Films with (11-20) faces that contain oxygen and their calculated electron affinity, surface energy, ionisation energy and minimum direct gap

The following table gives calculated values of electron affinity, surface energy, ionisation energy and minimum direct gap for 8 films with (11-20) faces that contain oxygen. The calculations were carried out in SIESTA 5.4.2 at the PBEsol level.

| crystal | crystal structure | film | electron affinity (eV) | surface energy (J/m²) | ionisation energy (eV) | minimum direct gap (eV) |
|---|---|---|---|---|---|---|
| BaNiO3(11-20) | P6_3mc | 5.6 Å | 3.41 | 0.99 | 4.172 | 0.916 |
| MgZnCdO3(11-20) | P3m1 | 7.7 Å | 4.12 | 1.93 | 5.081 | 1.032 |
| AlInO3(11-20) | R3c | 5.2 Å | 4.80 | 1.40 | 6.454 | 1.651 |
| TaAgO3(11-20) | R-3c | 8.2 Å | 4.07 | 1.27 | 5.863 | 1.826 |
| ScZnInO4(11-20) | R3m | 8.5 Å | 3.36 | 1.25 | 5.301 | 1.940 |
| Li2NbSbO6(11-20) | R-3 | 10.3 Å | 5.06 | 1.29 | 7.166 | 2.109 |
| Al3GaO6(11-20) | R-3 | 7.3 Å | 4.39 | 1.92 | 7.369 | 2.974 |
| YAlO3(11-20) | P3m1 | 6.6 Å | 1.26 | 0.57 | 5.161 | 3.915 |

Crystals with a larger electron affinity tend to have a higher surface energy as well, although the trend is not strict. An exception to the trend appears when Li2NbSbO6(11-20) is compared with MgZnCdO3(11-20). The electron affinity of Li2NbSbO6(11-20), 5.06 eV, is larger than that of MgZnCdO3(11-20), 4.12 eV, and still its surface energy is lower, 1.29 J/m² against 1.93 J/m². Within the table, MgZnCdO3(11-20) has the highest surface energy, at 1.93 J/m², while YAlO3(11-20) has the lowest, at 0.57 J/m².